Calculated density of states near the Fermi level and defect formation energy for point defects in crystals that contain silicon

Using PBE in Quantum ESPRESSO, we computed the density of states near the Fermi level and defect formation energy of 11 point defects in crystals that contain silicon. The table summarizes these results.

```
crystal,crystal structure,defect,DOS within 0.4 eV of the Fermi level (states/eV per atom),defect formation energy (eV)
WMoSi4,Cmmm,"Mo vacancy, cell of 35 atoms",0.131,3.54
ZrTi3Si4,Pm,"Ti vacancy (site 2 of 3), cell of 31 atoms",0.488,3.11
CrSi2,I4/mmm,"Cr vacancy, cell of 26 atoms",0.178,3.04
VWMo2Si8,I-4m2,"Si vacancy (next to 2 Mo, 5 Si, 2 V and 1 W), cell of 23 atoms",0.457,2.90
La2SiGe,Amm2,"La vacancy (7-fold site), cell of 31 atoms",0.808,2.81
Si3Ge4C,P3m1,"Si vacancy (site 1 of 3), cell of 31 atoms",0.151,1.82
PtSi,Pnma,"H interstitial, cell of 33 atoms",0.268,1.58
SrAl2Si2,P-3m1,"N interstitial, cell of 46 atoms",0.181,-0.08
Al2Si,CdI2 type,"Al-on-Si antisite, cell of 27 atoms",0.418,-0.11
Si2Ge3Sn,P3m1,"Ge-on-Si antisite (site 2 of 2), cell of 24 atoms",0.082,-0.12
TaSiSnC,Pmm2,"Si-on-C antisite, cell of 32 atoms",0.362,-3.98
```

At 0.808 states/eV per atom, the La vacancy in La2SiGe shows the highest density of states near the Fermi level of the set. The Ge-on-Si antisite in Si2Ge3Sn shows the lowest, with 0.082 states/eV per atom. No systematic dependence of the defect formation energy on the density of states near the Fermi level appears in these data. The Cr vacancy in CrSi2 and the N interstitial in SrAl2Si2 nearly match in density of states near the Fermi level (0.178 states/eV per atom against 0.181 states/eV per atom). In defect formation energy they differ clearly (3.04 eV against −0.08 eV).

Defect energies are for neutral defects. Atoms are exchanged with the pure elements.